Data on density, band gap and volume per atom for crystals that contain indium

This table contains calculated density, band gap and volume per atom for 20 crystals that contain indium. Method: RPBE. Program: GPAW 26.7.0. The mean atomic mass follows directly from the formula of each crystal and is not a result of the calculations.

\begin{tabular}{lrrrrr}
\hline
crystal & structure & density (g/cm³) & band gap (eV) & mean atomic mass (u) & volume per atom (Å³) \\
\hline
GaInN2 & R-3m & 7.6 & 0.38 & 53.1 & 11.6 \\
InAgO & half-Heusler & 7.3 & 0.00 & 79.6 & 18.0 \\
LaIn3 & Cu3Au type & 7.1 & 0.00 & 120.8 & 28.3 \\
InSb & P4/mmm & 6.8 & 0.00 & 118.3 & 28.9 \\
InN & wurtzite & 6.5 & 0.00 & 64.4 & 16.4 \\
InN & zinc blende & 6.5 & 0.00 & 64.4 & 16.4 \\
InAs & rock salt & 6.5 & 0.00 & 94.9 & 24.3 \\
In2O & Pn-3m & 5.8 & 0.00 & 81.9 & 23.4 \\
AlInO3 & R3c & 5.8 & 2.28 & 38.0 & 10.8 \\
YInN2 & P3m1 & 5.5 & 0.64 & 57.9 & 17.5 \\
InBAs2 & P3m1 & 5.3 & 0.00 & 68.9 & 21.7 \\
In2SbAs & P3m1 & 5.2 & 0.00 & 106.6 & 33.8 \\
GaInAs2 & P3m1 & 5.0 & 0.00 & 83.6 & 27.5 \\
TiInAs2 & P3m1 & 4.6 & 0.00 & 78.1 & 27.9 \\
AlInSbAs & Pm & 4.6 & 0.00 & 84.6 & 30.4 \\
Al2GaInSb2As2 & Pm & 4.5 & 0.00 & 79.0 & 29.1 \\
Al2InSbAs2 & I-4m2 & 4.3 & 0.52 & 73.4 & 28.3 \\
Al5InSb6 & P3m1 & 4.3 & 0.64 & 81.7 & 31.9 \\
AlInAsP & Pmn2\_1 & 4.1 & 0.69 & 61.9 & 25.4 \\
AlInAsP & P3m1 & 4.0 & 1.03 & 61.9 & 25.5 \\
\hline
\end{tabular}

The table shows a tendency for the mean atomic mass to be higher in crystals whose volume per atom is larger. The tendency does not hold in every case. Compare Al2GaInSb2As2 and InAs: the former has the larger volume per atom (29.1 Å³ against 24.3 Å³), but its mean atomic mass is lower (79.0 u against 94.9 u). Averaged over the 4 crystals that contain nitrogen, the volume per atom is 15.5 Å³. Over the others it is 25.9 Å³. Of all entries, In2SbAs has the largest volume per atom, 33.8 Å³, and AlInO3 the smallest volume per atom, 10.8 Å³.

RPBE usually underestimates band gaps relative to measurement.